### Calculated maximum atomic spin moment and density of states near the Fermi level for films that contain silicon

The values of maximum atomic spin moment and density of states near the Fermi level below were calculated, not measured. They cover 11 films that contain silicon and were obtained with r2SCAN in the unnamed plane-wave code. All structures come from an earlier relaxation with PBEsol.

| crystal | crystal structure | film | max. spin moment of an atom (μB) | DOS within 0.2 eV of the Fermi level (states/eV per atom) |
|---|---|---|---|---|
| Fe2Si(001) | I4/mmm | 17.6 Å | 2.57 | 0.71 |
| Co2Si(100) | Pnma | 4.8 Å | 1.83 | 0.70 |
| CoRuSiGe(100) | P2_1 | 4.6 Å | 1.22 | 0.66 |
| Al2Co3Si(001) | – | 12 Å, Si at the surface | 1.15 | 0.59 |
| FeMoSi2(001) | P2_1 | 9.4 Å | 2.15 | 0.56 |
| CrCoSi2(001) | P2_1 | 4.5 Å | 2.87 | 0.51 |
| NbMnSi2(001) | P2_1 | 14.3 Å | 2.32 | 0.51 |
| Co3Ru3Si3Ge2Pb(100) | – | 14 Å, Pb at the surface | 1.00 | 0.47 |
| MnCo2Si(110) | – | 8 Å, Co at the surface | 3.59 | 0.47 |
| MnSi(001) | P2_13 | 4.5 Å | 3.03 | 0.44 |
| Co5Si3Ge2(101) | P4/mmm | 10.8 Å | 1.23 | 0.44 |

The density of states near the Fermi level and the maximum atomic spin moment show no clear relation in this table.